### Table: minimum direct gap and lattice parameter a of crystals of space group Fd-3m

Values of minimum direct gap and lattice parameter a were calculated for 6 crystals of space group Fd-3m using optB88-vdW in VASP 6.6.1 and are tabulated here. Unlike the other columns, the mean atomic mass follows from the formula alone.

```
crystal,minimum direct gap (eV),mean atomic mass (u),a (Å)
Pb2Bi2O7,1.71,86,11.0132
Sn2Bi2O7,2.95,70,10.7129
SnS2,1.09,61,10.4706
HfS2,0.60,81,10.3007
Ge2Bi2O7,2.75,61,10.2868
Si2Bi2O7,3.48,53,9.9537
```

Ranked by mean atomic mass, the crystals largely follow the same ranking in lattice parameter a, but the match is not exact. One exception is HfS2 compared with Sn2Bi2O7. Its mean atomic mass of 81 u exceeds the 70 u of Sn2Bi2O7, while its lattice parameter a of 10.3007 Å is smaller than the 10.7129 Å of Sn2Bi2O7. At 11.0132 Å, the lattice parameter a of Pb2Bi2O7 is the largest in the set. The lattice parameter a of Si2Bi2O7, 9.9537 Å, is the smallest. Replacing one element by the next heavier one in its group raises the lattice parameter a at every step: Si2Bi2O7 9.9537 Å, Ge2Bi2O7 10.2868 Å, Sn2Bi2O7 10.7129 Å, Pb2Bi2O7 11.0132 Å.